# Calculated bulk modulus, minimum optical phonon frequency and longitudinal speed of sound of crystals that contain lutetium

Calculations with MACE-MPA-0 in MACE 0.3.16 gave the bulk modulus, minimum optical phonon frequency and longitudinal speed of sound listed here for 10 crystals that contain lutetium.

```
crystal    structure  bulk modulus (GPa)  min. optical phonon at Γ (cm⁻¹)  longitudinal speed of sound (km/s)
LuTaO4          P2_1                 191                             98.7                               5.638
LuYAl2O6       P-3m1                 172                             95.7                               6.973
LaLuAl2O6      P-3m1                 151                             84.6                               6.119
Lu2TiNbO7         Cm                  98                             82.6                               4.879
LuGa2InO6      P-3m1                 167                             78.4                               6.047
KLuTe2          R-3m                  28                             77.1                               2.991
LuYCu6          R-3m                  79                             57.7                               3.857
LaLu3Y2O9         Cm                 141                             56.2                               5.260
Lu2ZnS4       spinel                  69                             48.0                               4.380
NaLuZr2O6      Fm-3m                 167                           -329.1                               6.779
```

LuYAl2O6 has the highest longitudinal speed of sound, 6.973 km/s, while KLuTe2 has the lowest, 2.991 km/s. Across the table, the longitudinal speed of sound tends to be higher in crystals whose bulk modulus is higher. The tendency does not hold for LuTaO4 and NaLuZr2O6. Although the bulk modulus of LuTaO4, 191 GPa, is higher than that of NaLuZr2O6, 167 GPa, its longitudinal speed of sound of 5.638 km/s is lower than the 6.779 km/s of NaLuZr2O6. The 7 crystals that contain oxygen have a mean longitudinal speed of sound of 5.956 km/s, the others one of 3.743 km/s. Phonon frequencies listed with a minus sign are imaginary. Their presence means the structure is not stable in this form.